### Crystals that contain mercury: calculated density and density of states near the Fermi level

For this numerical experiment the density and density of states near the Fermi level of 6 crystals that contain mercury were calculated with LAK, using VASP, and the results are collected in the following table.

| crystal | structure | density (g/cm³) | DOS within 0.2 eV of the Fermi level (states/eV per atom) |
|---|---|---|---|
| RbHgBr3 | cubic perovskite | 4.845 | 0.143 |
| TlHgBr3 | cubic perovskite | 6.022 | 0.135 |
| Hg2AsCl | P3m1 | 6.514 | 0.160 |
| HgRuP2 | R3m | 6.907 | 0.777 |
| YHg | CsCl type | 8.977 | 0.720 |
| Ni3HgC | Pm-3m | 10.756 | 0.796 |

The density of states near the Fermi level and the density broadly rise together: crystals whose density of states near the Fermi level is higher usually also have a higher density. One pair that departs from this trend is RbHgBr3 and TlHgBr3. Although the density of states near the Fermi level of RbHgBr3 is higher (0.143 states/eV per atom compared with 0.135 states/eV per atom), its density of 4.845 g/cm³ is lower than the 6.022 g/cm³ found for TlHgBr3. The calculated density reaches its largest value for Ni3HgC, namely 10.756 g/cm³, and its smallest for RbHgBr3, namely 4.845 g/cm³.